Films with (010) faces compared by electron affinity and minimum direct gap

The table below lists the electron affinity and minimum direct gap of 11 films with (010) faces, as calculated with PBEsol+D3 in GPAW 26.7.0. The structures used here are those obtained from a previous relaxation with PBEsol.

| crystal | crystal structure | film | electron affinity (eV) | minimum direct gap (eV) |
|---|---|---|---|---|
| SnSiO4(010) | P2_1/c | 9.1 Å | 5.8 | 1.821 |
| SiGeO4(010) | Cmmm | 12.3 Å | 5.5 | 2.357 |
| Si2GeSnC2(010) | Cm | 6.9 Å | 4.6 | 0.456 |
| MgCd3Se2S2(010) | Cm | 10.5 Å | 4.3 | 1.727 |
| AlGaAsP(010) | Pmc2_1 | 13.6 Å | 4.2 | 1.183 |
| MgGeAs2(010) | Pna2_1 | 12.6 Å | 4.2 | 1.334 |
| Al2BAs2P(010) | – | 11 Å, P at the surface | 4.1 | 0.750 |
| Al2BAs3(010) | – | 11 Å, As at the surface | 4.1 | 0.738 |
| AlGaInAs3(010) | Imm2 | 8.2 Å | 4.1 | 1.169 |
| AlGa2In3As3P3(010) | Cm | 18.3 Å | 4.0 | 0.879 |
| Na2ZnGeO4(010) | C222_1 | 7.7 Å | 2.5 | 2.400 |

The electron affinity and the minimum direct gap show no discernible correlation here. Separating out the 3 crystals that contain oxygen gives a mean minimum direct gap of 2.193 eV for this group and 1.030 eV for the others. Within this set, the largest minimum direct gap belongs to Na2ZnGeO4(010) (2.400 eV), while the smallest minimum direct gap is found for Si2GeSnC2(010) (0.456 eV).